## Calculated band gap, ionisation energy and electron affinity of films that contain arsenic

For this report, the band gap, ionisation energy and electron affinity of 7 films that contain arsenic were calculated with PBEsol+D3(BJ) using VASP, and the results are collected in the following table. The geometries were not relaxed as part of these calculations, but had been relaxed beforehand with r2SCAN.

| crystal | crystal structure | film | band gap (eV) | ionisation energy (eV) | electron affinity (eV) |
|---|---|---|---|---|---|
| BeSnAs2(110) | I-42d | 11.9 Å | 0.32 | 4.9 | 4.59 |
| CdSnAs2(110) | I-42d | 8.6 Å | 0.65 | 5.0 | 4.32 |
| Al4GaAs5(010) | Cm | 8.0 Å | 1.10 | 5.3 | 4.22 |
| AlGa2Sb2As(100) | Imm2 | 8.6 Å | 0.47 | 4.7 | 4.22 |
| Ga2InSbAs2(100) | Imm2 | 4.2 Å | 1.24 | 5.0 | 3.80 |
| Al2GaAs3(11-20) | P3m1 | 4.0 Å | 1.81 | 5.6 | 3.74 |
| CaBe2As2(11-20) | P-3m1 | 7.7 Å | 1.34 | 4.1 | 2.78 |

At 4.59 eV, the electron affinity of BeSnAs2(110) is the largest in the table, whereas CaBe2As2(11-20) has the smallest electron affinity, with 2.78 eV. There is a tendency in the table for a larger band gap to go together with a smaller electron affinity, even if not every crystal fits it. When CdSnAs2(110) and AlGa2Sb2As(100) are compared, the tendency is reversed: CdSnAs2(110) has the larger band gap, 0.65 eV against 0.47 eV, yet its electron affinity is larger, 4.32 eV against 4.22 eV.